For 11 films that contain arsenic, we compute the minimum direct gap and ionisation energy with SCAN, using VASP 6.6.1, and collect the results in the table below. We first relax all structures with r2SCAN and then carry out the calculations on them.

| crystal | crystal structure | film | minimum direct gap (eV) | ionisation energy (eV) |
|---|---|---|---|---|
| BaAgAs(11-20) | P6_3/mmc | 11.4 Å | 0.188 | 3.5 |
| KSn2AsBr2(11-20) | P-6m2 | 6.3 Å | 0.428 | 4.5 |
| In3SbAs2(100) | I-4m2 | 6.6 Å | 0.782 | 4.8 |
| In3SbAsP(010) | Cm | 6.5 Å | 1.015 | 5.1 |
| GaAs(110) | zinc blende | 16.0 Å | 1.090 | 5.1 |
| Ga2InAs3(010) | Imm2 | 12.5 Å | 0.966 | 5.1 |
| ZnSnAs2(110) | I-42d | 6.2 Å | 0.639 | 5.1 |
| CdGeAs2(110) | I-42d | 8.6 Å | 0.976 | 5.2 |
| B3Sb2As(100) | Imm2 | 3.6 Å | 1.538 | 5.2 |
| In2AsP(11-20) | R3m | 8.5 Å | 1.296 | 5.3 |
| Al3Ga2As5(11-20) | R3m | 4.0 Å | 2.244 | 5.7 |

Crystals with a larger minimum direct gap tend to have a higher ionisation energy as well. The trend breaks for GaAs(110) and CdGeAs2(110). Although the minimum direct gap of GaAs(110) is larger (1.090 eV, compared with 0.976 eV for CdGeAs2(110)), the ionisation energy of GaAs(110) is lower (5.1 eV, compared with 5.2 eV). Al3Ga2As5(11-20) has the highest ionisation energy in the table (5.7 eV), and BaAgAs(11-20) has the lowest ionisation energy (3.5 eV).